Crystals that contain tellurium: band gaps

This table holds band gaps for 15 crystals that contain tellurium. The values come from HSE06 calculations in VASP. All calculations use structures relaxed earlier with r2SCAN+rVV10. Mean atomic mass comes from the formula, not from the calculations.

```
crystal	structure	band gap (eV)	mean atomic mass (u)
GeBi4Te6S	P-3m1	0.769	142.18
SnBiSbTe4	R-3m	0.640	137.12
Sn4TeS7	R3m	0.660	68.91
Mo4Te5S3	Cm	1.325	93.17
SnSb2TeSe3	P1	0.267	103.82
GeSb4Te6S	P-3m1	0.484	113.11
Sn3TeSe5	R3	0.940	97.62
GeAs4Te6S	P-3m1	0.491	97.50
GeBi4Te7	P-3m1	0.911	150.15
VTe2	P6_3/mmc	0.362	102.05
Ge4SnTe4Se	R3m	0.743	99.86
GaGe2SbTe5	R3m	0.000	108.30
WMoTeSe3	P-3m1	1.210	107.38
Ta4TeS7	R3m	0.000	89.65
Mo2TeS3	P3m1	0.601	69.28
```

Series with one element replaced down its group: GeAs4Te6S 0.491 eV, GeSb4Te6S 0.484 eV, GeBi4Te6S 0.769 eV. The band gap does not change monotonically. There is no evident relation between mean atomic mass and band gap in these data.

Mean band gap: 1.045 eV for the 3 crystals that contain molybdenum, 0.522 eV for the rest. For GaGe2SbTe5 and WMoTeSe3, the mean atomic mass is close (108.30 u, 107.38 u), while the band gap is not (0.000 eV, 1.210 eV).